Computed values of band gap, effective hole mass and formation energy for crystals that contain antimony

My calculations with r2SCAN in GPAW gave the band gap, effective hole mass and formation energy of the 11 crystals that contain antimony shown in the table. The mean atomic mass in the table is not a result of my calculations. It follows directly from the formula of each crystal.

| crystal | structure | band gap (eV) | hole mass (mₑ) | mean atomic mass (u) | formation energy (eV/atom) |
|---|---|---|---|---|---|
| K2AgSbS4 | Fddd | 1.941 | 1.577 | 54.5 | -0.7607 |
| Cs3SbAsI9 | P3m1 | 1.631 | 1.127 | 124.1 | -1.1523 |
| AgSbS2 | C2/c | 1.579 | 1.119 | 73.4 | -0.2817 |
| Al4InSb4P | I-4 | 1.510 | 0.238 | 74.1 | -0.3371 |
| Al12SbAs2P9 | Cm | 1.274 | 0.350 | 36.4 | -0.6698 |
| Ca4BiSbO | Cmcm | 1.249 | 0.268 | 72.4 | -1.7842 |
| Al4GaSb4As | Cm | 1.150 | 0.280 | 74.0 | -0.3260 |
| CuAgSb2S4 | Pmn2_1 | 0.955 | 0.756 | 67.9 | -0.2938 |
| Al2Ga2InSb5 | Cm | 0.857 | 0.124 | 91.7 | -0.2526 |
| CuAgSb2Se4 | Pmn2_1 | 0.758 | 0.762 | 91.4 | -0.2278 |
| AlGaIn2Sb2As2 | P-4m2 | 0.374 | 0.083 | 90.0 | -0.3236 |

The effective hole mass ranges from 0.083 mₑ for AlGaIn2Sb2As2 to 1.577 mₑ for K2AgSbS4. As far as I can see, the effective hole mass tends to be larger where the band gap is larger, with some exceptions.

I noticed at least one case that does not fit. With 1.510 eV, the band gap of Al4InSb4P is larger than the 0.758 eV of CuAgSb2Se4, but the effective hole mass of Al4InSb4P is smaller, at 0.238 mₑ against 0.762 mₑ. The 3 crystals that contain sulfur have a mean effective hole mass of 1.151 mₑ, while the others have a mean of 0.404 mₑ.

These results do not show that each crystal can be made. Some of them exist only on paper.